Maximum zone-centre phonon frequency without LO shift and mean nearest-neighbour distance of crystals that contain germanium

This table shows the maximum zone-centre phonon frequency without LO shift and mean nearest-neighbour distance of 9 crystals that contain germanium. None of the values is measured: all were calculated in LAMMPS 22 Jul 2025 with Tersoff.

```
crystal	max. phonon at Γ, no LO shift (cm⁻¹)	mean nearest-neighbour distance (Å)
Si13Ge (Cm)	533.1	2.3543
Si5Ge (P-3m1)	528.4	2.3628
Si2Ge (C2/m)	531.8	2.3674
SiGe (P-6m2)	507.4	2.3758
SiGe (R-3m)	502.2	2.3758
SiGe (Imm2)	507.9	2.3770
SiGe (Cm)	510.7	2.3791
SiGe (Amm2)	500.8	2.3816
SiGe (P1)	474.7	2.3997
```

The mean nearest-neighbour distance of SiGe (P1), 2.3997 Å, is the largest in the table, while that of Si13Ge, 2.3543 Å, is the smallest. The mean nearest-neighbour distance and the maximum zone-centre phonon frequency without LO shift tend to move in opposite directions: where the mean nearest-neighbour distance is larger, the maximum zone-centre phonon frequency without LO shift is mostly lower. SiGe (Cm) and SiGe (R-3m) are one example that goes against this tendency. SiGe (Cm) has the larger mean nearest-neighbour distance (2.3791 Å against 2.3758 Å), but its maximum zone-centre phonon frequency without LO shift is higher: 510.7 cm⁻¹ against 502.2 cm⁻¹.